The work function and net spin moment per atom below are computed values. We got them with PBEsol in VASP, for 12 films that contain manganese. Structures first, then these numbers. The structures were relaxed with PBE.

\begin{tabular}{lrrrr}
\hline
crystal & crystal structure & film & work function (eV) & net moment per atom (μB) \\
\hline
YMnAs2(100) & P4/nmm & 7.7 Å & 3.905 & 0.551 \\
Mn2SiGe(001) & P2\_1 & 13.8 Å & 4.329 & 0.731 \\
MnSi(001) & P2\_13 & 6.8 Å & 4.347 & 0.864 \\
Mn3Sn(0001) & P6\_3/mmc & 8.6 Å & 4.500 & 1.754 \\
MnAl2Cu(110) & P4/mmm & 4.0 Å & 4.527 & 0.831 \\
MnNiAs(110) & half-Heusler & 10.0 Å & 4.530 & 1.333 \\
MnAlNiPd(110) & P4mm & 8.3 Å & 4.674 & 1.103 \\
MnFeCo2(010) & Immm & 8.1 Å & 4.849 & 2.373 \\
NbMnAs2(10-10) & P-3m1 & 12.4 Å & 4.863 & 0.827 \\
MnNi2Ge2(001) & Cmcm & 5.0 Å & 4.995 & 0.625 \\
MnP(001) & Pnma & 5.9 Å & 5.088 & 1.017 \\
MnO2(100) & rutile & 8.9 Å & 6.887 & 1.000 \\
\hline
\end{tabular}

The net spin moment per atom doesn't tell you much about the work function here. They aren't related in any clear way. Compare MnP(001) and MnO2(100). The net spin moment per atom is almost the same, 1.017 μB and 1.000 μB. The work function isn't: 5.088 eV against 6.887 eV. The work function runs from 3.905 eV for YMnAs2(100) up to 6.887 eV for MnO2(100).